What follows is a table of 10 crystals that contain palladium. For each, the minimum optical phonon frequency, density of states near the Fermi level and maximum zone-centre phonon frequency without LO shift come from calculations with r2SCAN, carried out in VASP.

```
crystal      structure  min. optical phonon at Γ (cm⁻¹)  DOS within 0.2 eV of the Fermi level (states/eV per atom)  max. phonon at Γ, no LO shift (cm⁻¹)
PdF2            rutile                           −174.7                                                      0.836                                 423.4
Fe3Pd       Cu3Au type                            121.2                                                      0.982                                 278.9
CaPd2As2        I4/mmm                             46.0                                                      0.363                                 239.2
MnPdSb    half-Heusler                            160.0                                                      0.300                                 187.9
NiPd2Sn         P4/mmm                            107.6                                                      0.435                                 216.9
BaPd2Sb2        P4/mmm                             46.7                                                      0.367                                 184.2
Ni3Pd       Cu3Au type                            167.4                                                      1.316                                 273.5
LaPdSn    half-Heusler                             87.1                                                      1.712                                 132.9
PdPt2            P-3m1                             67.0                                                      1.816                                 191.3
NiPdO2            R-3m                            147.6                                                      0.587                                 632.2
```

Of all the crystals in the table, PdPt2 has the highest density of states near the Fermi level, at 1.816 states/eV per atom, and MnPdSb has the lowest, at 0.300 states/eV per atom. Knowing the maximum zone-centre phonon frequency without LO shift of a crystal here tells us little about its density of states near the Fermi level. MnPdSb and PdPt2 are a near match in maximum zone-centre phonon frequency without LO shift (187.9 cm⁻¹ and 191.3 cm⁻¹) but not in density of states near the Fermi level, which is 0.300 states/eV per atom for MnPdSb and 1.816 states/eV per atom for PdPt2. In the table of phonon frequencies, a negative number marks an imaginary frequency. Such a value means that the structure is not stable in the form shown.